### Calculated net spin moments per atom for crystals that contain iron

For 9 crystals that contain iron, the net spin moments per atom were calculated with PW91 in GPAW 26.7.0, and the results are collected below. All structures had been relaxed with PBE before the properties were calculated with a different method. Unlike the other columns, the mean atomic mass is not calculated but taken from the chemical formula.

| crystal | structure | mean atomic mass (u) | net moment per atom (μB) |
|---|---|---|---|
| LaFeO3 | R-3c | 48.6 | 0.0 |
| HfMnFe4O8 | F-43m | 41.8 | 1.6 |
| Zr2Fe3Ge | P6_3/mmc | 70.4 | 0.7 |
| Fe13Co3 | P4/mmm | 56.4 | 2.3 |
| TlFe3Se3 | P6_3/m | 87.0 | 0.9 |
| Fe2CoPd | P-6m2 | 69.3 | 1.8 |
| FeCo | WC type | 57.4 | 2.0 |
| FeO | rock salt | 35.9 | 2.0 |
| La2AlFeO6 | R-3 | 45.7 | 0.5 |

In this table, the net spin moment per atom and the mean atomic mass show no clear relation to each other. The 3 crystals that contain cobalt have a mean net spin moment per atom of 2.0 μB, against 0.9 μB for the others. The net spin moment per atom ranges from 0.0 μB for LaFeO3 up to 2.3 μB for Fe13Co3.